**Work function and density of states near the Fermi level of films with (001) faces: calculated values**

The following table covers 11 films with (001) faces. The work function and density of states near the Fermi level given there were calculated in Quantum ESPRESSO with PBE.

```
crystal         crystal structure                     film  work function (eV)  DOS within 0.2 eV of the Fermi level (states/eV per atom)
Pd3Pt2(001)                  Immm                   13.9 Å                4.91                                                      2.081
VO2(001)                 P4_2/mnm                    5.7 Å                4.86                                                      0.501
PdGe(001)                       –  10 Å, Ge at the surface                4.52                                                      0.518
Sc3Zn2Ag4(001)                  –  14 Å, Zn at the surface                4.46                                                      0.752
TiCu(001)                  P4/nmm                   11.8 Å                4.15                                                      1.139
TiAl3Ga(001)                    –  10 Å, Ga at the surface                4.05                                                      0.646
Nb3Mo2B5(001)                   –   8 Å, Mo at the surface                4.05                                                      0.608
Fe(001)                       bcc                   14.2 Å                3.93                                                      1.093
ZrNi(001)                    Cmcm                    8.1 Å                3.89                                                      0.957
TiNiSi(001)                  Pnma                    3.5 Å                3.85                                                      1.170
TiAl4(001)                      –  10 Å, Al at the surface                3.79                                                      0.647
```

I see no clear relation between the density of states near the Fermi level and the work function in this table. Of the crystals in the table, Pd3Pt2(001) has the largest work function, at 4.91 eV, and TiAl4(001) has the smallest work function, at 3.79 eV.